# Single layers: calculated electron affinity, mean nearest-neighbour distance, ionisation energy and minimum direct gap

For 13 single layers I computed the electron affinity, mean nearest-neighbour distance, ionisation energy and minimum direct gap with PBE+rVV10L. The calculations were carried out in VASP, and the table summarizes the results.

```
crystal	electron affinity (eV)	mean nearest-neighbour distance (Å)	ionisation energy (eV)	minimum direct gap (eV)
Sn2SeS	3.457	2.6804	4.358	1.0
WTe2	3.597	2.7322	4.729	1.1
WSe2	3.514	2.5424	5.126	1.6
BiSbTe3	4.416	3.0692	5.179	1.0
MoSe2	3.841	2.5377	5.345	1.5
Bi2Te3	4.445	3.1107	5.433	1.3
ZrSe2	5.166	2.7003	5.589	1.1
MoS2	4.210	2.4075	5.948	1.7
ZrTiPtS6	5.224	2.4424	6.104	1.2
TiSe2	5.609	2.5812	6.135	0.9
ZrTiSnS6	5.901	2.4819	6.409	0.9
InS	4.608	2.5421	6.412	1.9
TiS2	6.051	2.4441	6.779	1.0
```

As a rule, though not without exception, a crystal with a higher ionisation energy also has a larger electron affinity here. The trend breaks down for MoS2 relative to Bi2Te3. Its ionisation energy is higher, at 5.948 eV against 5.433 eV, but its electron affinity is smaller, at 4.210 eV against 4.445 eV. Of the crystals in the table, TiS2 has the largest electron affinity, 6.051 eV, and Sn2SeS has the smallest, 3.457 eV. I find a mean electron affinity of 5.696 eV for the 4 crystals that contain titanium, and of 4.139 eV for the rest. The crystals ZrTiSnS6 and InS have nearly the same ionisation energy, 6.409 eV and 6.412 eV, yet their electron affinities differ clearly, 5.901 eV against 4.608 eV.